Computed ionisation energy and band gap for a set of films with (11-20) faces

Calculated values (HSE06, VASP) of the ionisation energy and band gap are tabulated for 8 films with (11-20) faces.

| crystal | crystal structure | film | ionisation energy (eV) | band gap (eV) |
|---|---|---|---|---|
| CsIBr2(11-20) | R-3m | 6.4 Å | 6.992 | 3.21 |
| CuScO2(11-20) | R-3m | 9.6 Å | 5.061 | 3.62 |
| In2S3(11-20) | R-3c | 13.1 Å | 6.875 | 1.42 |
| ScBN2(11-20) | P3m1 | 9.1 Å | 2.979 | 1.77 |
| MgZn2P2(11-20) | P-3m1 | 5.9 Å | 5.315 | 1.31 |
| ZnHgS2(11-20) | R3m | 4.0 Å | 6.500 | 2.89 |
| ZnTe(11-20) | P6_422 | 11.4 Å | 5.282 | 1.19 |
| Y2ZnNiO6(11-20) | R-3 | 10.9 Å | 7.319 | 2.03 |

In this set, the band gap and the ionisation energy appear unrelated. Of all entries, the band gap is largest for CuScO2(11-20), at 3.62 eV, and smallest for ZnTe(11-20), at 1.19 eV.